## Young's modulus, Grüneisen parameter and basal-plane lattice thermal conductivity at 300 K of crystals of three elements: calculated values

I ran PET-OMAD-S calculations in UPET for 12 crystals of three elements, and the table gives their Young's modulus, Grüneisen parameter and basal-plane lattice thermal conductivity at 300 K.

```
crystal,structure,Young's modulus (GPa),Grüneisen parameter at 300 K,basal-plane lattice thermal conductivity at 300 K (W/(m K))
B3AsN2,I-4m2,491,0.96,136.6
AlBN2,P-4m2,412,0.96,120.2
Al2InN3,I-4m2,215,0.80,102.8
GaAlP2,P3m1,109,0.57,46.7
AlAgO2,P6_3/mmc,168,1.32,42.2
MgZnO2,P3m1,110,0.52,41.9
Ga3SbP2,P3m1,90,0.50,19.8
GaAgO2,P6_3/mmc,124,1.32,19.1
YCuO2,P6_3/mmc,144,0.38,15.9
BaTiO3,R3m,139,1.04,7.0
SrZn2As2,P-3m1,87,1.50,5.0
Sr2ZnN2,I4/mmm,95,1.37,4.6
```

Where the Young's modulus is higher, the basal-plane lattice thermal conductivity at 300 K is mostly higher too. The tendency does not hold for YCuO2 and GaAlP2. With 144 GPa against 109 GPa, YCuO2 has the higher Young's modulus, but its basal-plane lattice thermal conductivity at 300 K, 15.9 W/(m K), is lower than that of GaAlP2, 46.7 W/(m K). I found a further exception in BaTiO3 and Ga3SbP2. The Young's modulus of BaTiO3 is higher (139 GPa versus 90 GPa for Ga3SbP2), but its basal-plane lattice thermal conductivity at 300 K is lower than that of Ga3SbP2 (7.0 W/(m K) versus 19.8 W/(m K)). In this set, B3AsN2 has the highest basal-plane lattice thermal conductivity at 300 K and Sr2ZnN2 the lowest basal-plane lattice thermal conductivity at 300 K, with values of 136.6 W/(m K) and 4.6 W/(m K).